The formation energies of 15 crystals of space group R3m were computed at the PBEsol level with CP2K. The table below collects the results. The mean atomic mass required no calculation. It was determined from the formula of each crystal.

| crystal | mean atomic mass (u) | formation energy (eV/atom) |
|---|---|---|
| Pd5SnPb | 122.6 | -0.2014 |
| Zn2CdHgTe4 | 119.3 | -0.4377 |
| Pd5GePb | 116.0 | -0.1213 |
| YNbNi2Sn2 | 89.4 | -0.4803 |
| TaGe2B | 84.3 | 0.1479 |
| Sc2Hf3C4N | 68.7 | -1.1224 |
| ZrTiPb2O6 | 64.9 | -2.4709 |
| KTaS3 | 63.2 | -1.0570 |
| NbGe2B | 62.2 | 0.1327 |
| ZrHf2Cr2N5 | 62.2 | -1.4646 |
| Ga2In5N7 | 58.0 | -0.1323 |
| CoPtRu2Si8 | 56.7 | -0.4130 |
| VGe2B | 51.8 | 0.1932 |
| Al2TeC | 48.4 | 0.1108 |
| ZnAlInO4 | 38.7 | -2.0732 |

No clear relation between mean atomic mass and formation energy was seen in this table. The calculated formation energy was highest for VGe2B (0.1932 eV/atom) and lowest for ZrTiPb2O6 (-2.4709 eV/atom).

The mean atomic mass of KTaS3 (63.2 u) was close to that of NbGe2B (62.2 u). Their formation energy, however, was clearly different, at -1.0570 eV/atom and 0.1327 eV/atom. Averaged over the 3 crystals that contain boron, the formation energy was 0.1579 eV/atom. For the remaining crystals the mean was -0.8219 eV/atom.